Values of effective hole mass, mean nearest-neighbour distance and minimum direct gap for 11 crystals that contain lanthanum follow. They were calculated with PBE in VASP.

| crystal | structure | hole mass (mₑ) | mean nearest-neighbour distance (Å) | minimum direct gap (eV) |
|---|---|---|---|---|
| LaLuSe3 | P2_1/m | 0.651 | 2.817 | 1.46 |
| NaLaHf2Se6 | Amm2 | 0.620 | 2.680 | 0.94 |
| Li6LaYAs4 | P2/m | 0.350 | 2.656 | 0.76 |
| KLaZrHfO6 | I-4 | 1.342 | 2.200 | 3.81 |
| KLaTaBiO6 | P4mm | 0.878 | 2.185 | 1.70 |
| LaTaPb2O6 | R3 | 1.413 | 2.151 | 2.45 |
| La2TiPbO6 | R-3 | 0.881 | 2.125 | 2.23 |
| LaTiNO2 | Pmma | 0.465 | 2.088 | 0.85 |
| La2ScAlO6 | R3 | 1.944 | 2.070 | 4.13 |
| La2YAlO6 | R-3 | 1.458 | 2.068 | 4.25 |
| LaCr2BO6 | R32 | 2.676 | 1.758 | 1.37 |

At 2.817 Å, the mean nearest-neighbour distance of LaLuSe3 is the largest mean nearest-neighbour distance in the table. At 1.758 Å, that of LaCr2BO6 is the smallest mean nearest-neighbour distance. As the mean nearest-neighbour distance rises, the effective hole mass mostly falls. KLaZrHfO6 is an exception: its mean nearest-neighbour distance is larger than that of LaTiNO2 (2.200 Å against 2.088 Å), yet its effective hole mass is larger (1.342 mₑ against 0.465 mₑ). Although LaTiNO2 and La2ScAlO6 have almost equal mean nearest-neighbour distance (2.088 Å, 2.070 Å), the effective hole mass is 0.465 mₑ for LaTiNO2 and 1.944 mₑ for La2ScAlO6.